## Table: density and lattice parameter a for crystals with the fcc structure

For this entry we calculated the density and lattice parameter a of 8 crystals with the fcc structure, using PBEsol+D4 as implemented in VASP 6.6.1.

```
crystal  density (g/cm³)  a (Å)
Ni                   9.5  3.443
Al                   2.8  3.988
Nb                   8.6  4.151
Pd                  12.3  3.855
Cd                   9.1  4.345
Pt                  21.9  3.898
W                   19.3  3.986
Zn                   7.8  3.812
```

The density ranges from 2.8 g/cm³ for Al up to 21.9 g/cm³ for Pt. As far as this table goes, the lattice parameter a and the density are not related in any obvious way.